This table gives calculated values of the effective electron mass, band gap, mean nearest-neighbour distance and effective hole mass for 14 crystals of space group Fm-3m. The calculations used PBEsol as implemented in Quantum ESPRESSO. Band gaps calculated with PBEsol are usually smaller than measured ones.

```
crystal	electron mass (mₑ)	band gap (eV)	mean nearest-neighbour distance (Å)	hole mass (mₑ)
Cs3Sb	0.161	0.9	3.90	0.66
Cs2TeBr6	0.388	1.9	2.96	1.50
Tl3BiCl6	0.661	1.4	2.96	0.15
Rb2TeBr6	0.357	1.8	2.95	1.44
CsTlCl3	0.257	0.7	2.89	0.57
Li3Sb	0.366	0.7	2.81	0.28
Li3As	0.412	1.2	2.63	0.34
Li3P	0.445	1.5	2.55	0.41
Na6AgAuO2	0.202	0.7	2.48	0.42
YF3	0.828	5.9	2.38	2.33
Sr2MoPbO6	1.541	0.3	2.17	0.28
Ba2HfTiO6	0.635	2.5	2.17	1.16
Cs2MnH6	2.802	2.3	1.99	1.60
YScAl2O6	0.631	1.8	1.97	0.68
```

Among these crystals, the effective hole mass is largest for YF3 and smallest for Tl3BiCl6, at 2.33 mₑ and 0.15 mₑ respectively. As a rule, the crystals with the larger effective hole mass are also those whose band gap is larger. The trend does not hold everywhere. Compared with Tl3BiCl6, CsTlCl3 has a larger effective hole mass (0.57 mₑ against 0.15 mₑ), but its band gap is smaller (0.7 eV against 1.4 eV). Along Li3P 0.41 mₑ, Li3As 0.34 mₑ, Li3Sb 0.28 mₑ, one element changes down a single group, and each step brings a smaller value of the effective hole mass.